Results for crystals of two elements: minimum direct gap and volume per atom

The table covers 9 crystals of two elements. Their minimum direct gap and volume per atom were obtained from calculations with PBE in the unnamed code.

| crystal | structure | minimum direct gap (eV) | volume per atom (Å³) |
|---|---|---|---|
| ZrO2 | Pca2_1 | 4.0 | 11.6 |
| ZrS2 | Pca2_1 | 1.2 | 20.3 |
| MoSn2 | P6_422 | 0.3 | 19.9 |
| TiO2 | P6_222 | 3.4 | 20.1 |
| AgP2 | P2_1/c | 0.7 | 19.3 |
| GaF3 | R-3c | 4.7 | 12.5 |
| HfO2 | Pca2_1 | 4.6 | 11.4 |
| Sc2O3 | Ia-3 | 3.9 | 12.1 |
| Nb2O5 | Pbam | 2.6 | 17.8 |

The volume per atom ranges from 11.4 Å³ for HfO2 to 20.3 Å³ for ZrS2. Across the table, the volume per atom largely falls as the minimum direct gap rises. Compare ZrS2 and MoSn2: minimum direct gap 1.2 eV and 0.3 eV, volume per atom 20.3 Å³ and 19.9 Å³. Despite the larger minimum direct gap, ZrS2 has the larger volume per atom. TiO2 and AgP2 also depart from the trend. The minimum direct gap of TiO2 is larger, 3.4 eV compared with 0.7 eV, but its volume per atom of 20.1 Å³ is larger than the 19.3 Å³ of AgP2.